### Point defects in crystals that contain tellurium: distance to the site's neighbours and change in volume per atom from calculation

This table reports the distance to the site's neighbours and change in volume per atom of 12 point defects in crystals that contain tellurium, calculated with SevenNet-0 using SevenNet 0.13.0.

<table>
<tr><th>crystal</th><th>crystal structure</th><th>defect</th><th>mean distance to neighbours (Å)</th><th>change in volume (%)</th></tr>
<tr><td>Li2GaPTe</td><td>P4/mmm</td><td>25% Si</td><td>2.37</td><td>-0.8</td></tr>
<tr><td>Cd3TeO6</td><td>P2_1/c</td><td>8.33% In</td><td>2.37</td><td>0.1</td></tr>
<tr><td>Zn2TeSe</td><td>P-4m2</td><td>P-doped, cell of 32 atoms</td><td>2.34</td><td>-2.3</td></tr>
<tr><td>MgTe</td><td>zinc blende</td><td>I-doped, cell of 32 atoms</td><td>2.93</td><td>0.1</td></tr>
<tr><td>CdHgTeSe</td><td>P3m1</td><td>In-doped, cell of 36 atoms</td><td>2.79</td><td>0.3</td></tr>
<tr><td>Cd3Hg4Te7</td><td>R3m</td><td>4.76% P</td><td>2.54</td><td>-1.5</td></tr>
<tr><td>MgZn2Te3</td><td>P3m1</td><td>Ag-doped, cell of 24 atoms</td><td>2.77</td><td>-0.1</td></tr>
<tr><td>KAlTeSe</td><td>Fmmm</td><td>Cd-doped, cell of 32 atoms</td><td>2.78</td><td>1.3</td></tr>
<tr><td>SrRuTeO6</td><td>P312</td><td>F-doped, cell of 27 atoms</td><td>2.27</td><td>1.4</td></tr>
<tr><td>MgCdTe2</td><td>P3m1</td><td>P-doped, +1.6% biaxial strain in the (0001) plane, cell of 36 atoms</td><td>2.53</td><td>-1.2</td></tr>
<tr><td>Mn3NiTe4</td><td>P2/m</td><td>12.5% Sb</td><td>2.78</td><td>-1.5</td></tr>
<tr><td>In2SnTe</td><td>I-42d</td><td>Ge-doped, cell of 32 atoms</td><td>2.67</td><td>-0.8</td></tr>
</table>

Comparing the change in volume per atom with the distance to the site's neighbours across the table reveals no systematic trend. With 1.4 %, F-doped SrRuTeO6 shows the largest change in volume per atom in the table, while the smallest change in volume per atom, -2.3 %, belongs to P-doped Zn2TeSe.